Using GPAW 26.7.0, we computed the minimum direct gaps of 14 crystals of three elements at the HSE06@PBE level. The results are listed in the table. All calculations were performed on structures that had previously been relaxed with r2SCAN. The mean atomic mass is determined by the composition and is therefore not an outcome of the calculations.

| crystal | structure | minimum direct gap (eV) | mean atomic mass (u) |
|---|---|---|---|
| NaBH4 | Cmcm | 7.9 | 6.31 |
| B6PN5 | Cm | 3.1 | 13.82 |
| Ca5ZnO6 | P2/m | 5.0 | 30.15 |
| Ge2SiN4 | Pm | 4.4 | 32.77 |
| LaAlO3 | R-3c | 5.8 | 42.78 |
| HfSiO4 | Ima2 | 6.1 | 45.10 |
| TaNbO5 | Cm | 4.8 | 50.55 |
| Cd2SnO4 | Imma | 1.8 | 58.22 |
| K2PtC2 | P-3m1 | 1.7 | 59.46 |
| HfSnO4 | Cm | 4.6 | 60.20 |
| In6AsP5 | C222 | 1.0 | 76.56 |
| AgBiO2 | R-3m | 3.1 | 87.21 |
| InCdBr3 | Pnma | 3.0 | 93.39 |
| HgPbSe2 | I4/mcm | 0.4 | 141.43 |

The mean atomic mass and the minimum direct gap are inversely correlated: where the mean atomic mass is higher, the minimum direct gap is usually smaller. This trend is not without exceptions. HfSiO4 has a higher mean atomic mass than B6PN5 (45.10 u against 13.82 u), yet its minimum direct gap is larger (6.1 eV against 3.1 eV).

AgBiO2 and K2PtC2 provide another counterexample, since AgBiO2 combines the higher mean atomic mass of the two (87.21 u vs. 59.46 u) with a minimum direct gap that is larger than that of K2PtC2 (3.1 eV vs. 1.7 eV). Of all entries, the minimum direct gap is largest for NaBH4, at 7.9 eV, and smallest for HgPbSe2, at 0.4 eV.